### Maximum shift of a host atom, gap between filled and empty levels and outward shift of the neighbours in point defects in crystals that contain oxygen

We use VASP 6.6.1 to calculate, with r2SCAN, the maximum shift of a host atom, gap between filled and empty levels and outward shift of the neighbours of 8 point defects in crystals that contain oxygen. The table collects the results.

```
crystal	crystal structure	defect	max. shift of a host atom (Å)	gap between filled and empty levels (eV)	mean outward shift of neighbours (Å)
ZrHfTiGeO8	I-4	O vacancy (next to 1 Ge), cell of 23 atoms	0.3	2.3	-0.34
MnO	R-3m	O vacancy, cell of 27 atoms	0.1	1.3	-0.06
Mg2Zn3O5	Cm	Zn-on-Mg antisite (site 1 of 2), cell of 30 atoms	0.0	1.9	0.02
ThSO	P4/nmm	O vacancy, cell of 23 atoms	0.0	0.5	0.05
LaGaO3	R-3c	Ga vacancy, cell of 29 atoms	0.2	0.0	0.05
MgScGaO4	Imma	Mg vacancy, cell of 27 atoms	0.2	0.4	0.16
MgZn3O4	P3m1	Zn vacancy (site 1 of 3), cell of 31 atoms	0.3	0.0	0.18
Ru2Bi2O7	Fd-3m	Bi-on-Ru antisite, cell of 44 atoms	0.3	0.0	0.24
```

Crystals with a larger gap between filled and empty levels mostly have a smaller outward shift of the neighbours. Compare the Mg vacancy in MgScGaO4 and the Ga vacancy in LaGaO3. The gap between filled and empty levels of the Mg vacancy in MgScGaO4 is larger, 0.4 eV against 0.0 eV, but its outward shift of the neighbours is larger: 0.16 Å against 0.05 Å.